# Mean nearest-neighbour distance, formation energy and band gap of crystals that contain lanthanum

Collected here are 8 crystals that contain lanthanum together with their mean nearest-neighbour distance, formation energy and band gap, as calculated in SIESTA with PBE+D3. The mean atomic mass in the table is not a result of the calculations but follows directly from the formula.

```
crystal,structure,mean nearest-neighbour distance (Å),mean atomic mass (u),formation energy (eV/atom),band gap (eV)
La2AlGaO6,C2/m,2.02,47,-3.11,3.859
LaGaO3,Imma,2.08,51,-2.78,3.162
LaGaO3,R-3c,2.08,51,-2.78,3.335
LaSbO4,Pbcn,2.09,54,-2.30,2.687
La2Be3P4,P-6m2,2.29,48,-0.59,0.000
La2O3,P-3m1,2.44,65,-3.50,3.863
LaClO,P4/nmm,2.64,63,-3.31,4.038
LaIO,P4/nmm,2.76,94,-2.99,3.196
```

Among these crystals, La2AlGaO6 has the smallest mean nearest-neighbour distance, 2.02 Å, and LaIO the largest, 2.76 Å. Crystals with a higher mean atomic mass tend to have a larger mean nearest-neighbour distance as well. One exception is LaGaO3 (Imma), which has a higher mean atomic mass than La2Be3P4 (51 u against 48 u) but a smaller mean nearest-neighbour distance (2.08 Å against 2.29 Å).

Band gaps calculated with PBE+D3 are usually smaller than measured ones.